# Volume per atom and net spin moment per atom for crystals that contain oxygen

For 8 crystals that contain oxygen, VASP 6.6.1 calculations at the PBE level give the volume per atom and net spin moment per atom shown below.

| crystal | structure | volume per atom (Å³) | net moment per atom (μB) |
|---|---|---|---|
| SrMnSO | Pmmm | 19.51 | 0.998 |
| MgCdCo2O4 | Pm | 13.15 | 0.755 |
| CaFePbBiO6 | F-43m | 13.76 | 0.294 |
| Ba2LaIrO6 | Fm-3m | 16.20 | 0.200 |
| CaZrRu2O6 | R32 | 11.32 | 0.199 |
| GaInCuO4 | Imma | 12.02 | 0.143 |
| LuTiB2O6 | R-3 | 10.45 | 0.100 |
| BaMnO3 | cubic perovskite | 12.10 | 0.000 |

Crystals with a larger net spin moment per atom mostly have a larger volume per atom as well. MgCdCo2O4 and Ba2LaIrO6 break the pattern. The net spin moment per atom of MgCdCo2O4 is larger (0.755 μB against 0.200 μB), but its volume per atom is smaller (13.15 Å³ against 16.20 Å³). The largest volume per atom belongs to SrMnSO (19.51 Å³), the smallest to LuTiB2O6 (10.45 Å³). The net spin moment per atom of Ba2LaIrO6 (0.200 μB) is close to that of CaZrRu2O6 (0.199 μB). Their volumes per atom, 16.20 Å³ and 11.32 Å³, are not.